Density of states near the Fermi level and Fermi velocity for crystals of two elements

Calculations with RPBE in PySCF 2.15.1 supplied the density of states near the Fermi level and Fermi velocity shown here for 9 crystals of two elements. Geometries come from an earlier relaxation with PBE. Values of mean atomic mass follow from the formula alone.

| crystal | structure | DOS within 0.2 eV of the Fermi level (states/eV per atom) | mean Fermi velocity (×10⁵ m/s) | mean atomic mass (u) |
|---|---|---|---|---|
| CrB2 | P6/mmm | 0.64 | 3.064 | 24.54 |
| FeNi3 | Cu3Au type | 0.71 | 3.447 | 57.98 |
| FePd3 | Cu3Au type | 0.77 | 3.269 | 93.78 |
| TaC | P6_3/mmc | 0.45 | 6.055 | 96.48 |
| AgMo | Cmmm | 0.73 | 5.455 | 101.91 |
| SiPb | rock salt | 0.58 | 13.398 | 117.64 |
| SiPb | I-4m2 | 0.48 | 11.657 | 117.64 |
| LaTe | rock salt | 0.59 | 8.112 | 133.25 |
| PdBi2 | I4/mmm | 0.41 | 8.885 | 174.79 |

Fermi velocity and density of states near the Fermi level tend to move in opposite directions here: where the Fermi velocity is higher, the density of states near the Fermi level is usually lower. For AgMo (Fermi velocity 5.455 ×10⁵ m/s, density of states near the Fermi level 0.73 states/eV per atom) and CrB2 (Fermi velocity 3.064 ×10⁵ m/s, density of states near the Fermi level 0.64 states/eV per atom), the tendency fails: the higher Fermi velocity belongs to AgMo, yet its density of states near the Fermi level is higher. FePd3 has the highest density of states near the Fermi level in the table, at 0.77 states/eV per atom, and PdBi2 the lowest, at 0.41 states/eV per atom.